Below are 6 crystals of space group Cmmm that contain molybdenum with their density, formation energy and lattice parameter a, each calculated with LDA using Quantum ESPRESSO.

| crystal | density (g/cm³) | formation energy (eV/atom) | a (Å) |
|---|---|---|---|
| NbMo5 | 10.323 | −0.0651 | 3.13 |
| WMo | 15.257 | −0.0114 | 3.12 |
| NbMo3 | 10.195 | −0.0589 | 3.14 |
| NbMo | 9.832 | −0.0846 | 3.17 |
| TiMo | 7.970 | −0.1191 | 3.10 |
| TaMo | 14.390 | −0.1092 | 3.17 |

The table reveals no clear link between the lattice parameter a and the density.